### The elastic constant C13, shear modulus, elastic constant C44 and density of crystals of three elements

For 14 crystals of three elements, the following table gives the elastic constant C13, shear modulus, elastic constant C44 and density. All values were calculated with MACE-MPA-0, using MACE 0.3.16.

```
crystal            C13 (GPa)  shear modulus (GPa)  C44 (GPa)  density (g/cm³)
TiCu9Pt2 (P4/mmm)     132.21                 47.6      87.02            10.73
Fe3Co2Ni (P4/mmm)     164.56                 79.8     132.33             8.13
CoNiSn4 (P4/nmm)       46.69                 33.6      24.85             8.12
Al2Co6C (P4/mmm)      167.26                 87.9     107.46             7.21
VCoN2 (R-3m)          144.28                 40.0      59.36             6.94
Fe2SiGe (P-6m2)        76.04                 90.4      82.33             6.52
MgPbSe2 (R-3m)         36.83                 26.7      34.36             6.35
AlIn3N4 (P3m1)         84.29                 58.8      54.23             6.02
MgHg3S4 (P3m1)         33.00                 14.5      12.05             6.00
ScInO3 (R3)            67.88                 64.5      49.15             5.17
Co3Ni2Si10 (R-3m)     122.42                 64.2      56.23             4.84
CsErS4 (P4/nbm)        18.12                 20.3      14.40             4.61
Ga5P4N (R3m)           47.86                 39.0      37.20             4.25
Li4HgP2 (R-3m)         11.55                 18.8       9.26             3.58
```

The highest density in the table belongs to TiCu9Pt2, at 10.73 g/cm³, and the lowest to Li4HgP2, at 3.58 g/cm³. By and large, elastic constant C44 and density rise together in this table, with a higher elastic constant C44 usually meaning a higher density. Not every pair fits, however. For Co3Ni2Si10 and CoNiSn4 the elastic constant C44 is 56.23 GPa and 24.85 GPa, and the density is 4.84 g/cm³ and 8.12 g/cm³, so the higher elastic constant C44 here goes with the lower density. Another counter-example is provided by Ga5P4N and MgHg3S4. Of the two, Ga5P4N has the higher elastic constant C44 (37.20 GPa against 12.05 GPa), but its density (4.25 g/cm³) is lower than that of MgHg3S4 (6.00 g/cm³).